The following table summarises calculated volume per atom, maximum zone-centre phonon frequency without LO shift and density for 9 crystals that contain rubidium, obtained with PET-OMat-S in UPET.

| crystal | structure | volume per atom (Å³) | max. phonon at Γ, no LO shift (cm⁻¹) | density (g/cm³) |
|---|---|---|---|---|
| RbAlCuN2 | P-4m2 | 17.002 | 578.0 | 3.99 |
| RbSrLaWO6 | F-43m | 16.214 | 824.9 | 6.06 |
| RbYCr2O6 | P4/mmm | 11.571 | 606.2 | 5.37 |
| RbCaF3 | cubic perovskite | 18.424 | 376.0 | 3.29 |
| RbB2C6 | Amm2 | 14.964 | 1335.3 | 2.21 |
| Rb2TeCl6 | Fm-3m | 32.708 | 278.8 | 2.88 |
| Rb2HfCdSe4 | P-6m2 | 35.750 | 239.9 | 4.52 |
| Rb2HfCl6 | Fm-3m | 31.476 | 320.9 | 3.30 |
| Rb2LuTlCl6 | P4/mmm | 36.723 | 279.4 | 3.45 |

Within this set, the density of a crystal gives little indication of its volume per atom. The relation used throughout is simple: density is mean atomic mass over volume per atom. In units of u and Å³, this quotient times 1.6605 is the density in g/cm³.